## Table of surface energy and mean nearest-neighbour distance for films with (11-20) faces

Using the unnamed code with r2SCAN+rVV10, surface energy and mean nearest-neighbour distance were calculated for 12 films with (11-20) faces. The table gives the results.

| crystal | crystal structure | film | surface energy (J/m²) | mean nearest-neighbour distance (Å) |
|---|---|---|---|---|
| RbPb2AsBr2(11-20) | P-6m2 | 4.3 Å | 0.3 | 2.96 |
| BaNiF6(11-20) | R-3m | 7.3 Å | 0.4 | 1.89 |
| MgCdS2(11-20) | P3m1 | 6.1 Å | 0.7 | 2.42 |
| LaI(11-20) | NiAs type | 6.0 Å | 0.8 | 3.28 |
| InCuO2(11-20) | P6_3/mmc | 6.7 Å | 1.2 | 1.89 |
| LiNbO3(11-20) | R3c | 7.7 Å | 1.5 | 1.87 |
| ZrGe2O6(11-20) | P-31m | 9.8 Å | 1.6 | 1.87 |
| WMoN2(11-20) | P3m1 | 5.8 Å | 1.6 | 1.96 |
| ThAl2(11-20) | P6/mmm | 8.8 Å | 1.7 | 2.80 |
| Al3Ni2(11-20) | P-3m1 | 8.0 Å | 2.1 | 2.39 |
| Ta2BP(11-20) | R-3m | 5.0 Å | 2.8 | 2.29 |
| TaWC(11-20) | P3m1 | 9.2 Å | 4.0 | 2.11 |

For these entries, surface energy and mean nearest-neighbour distance appear unrelated.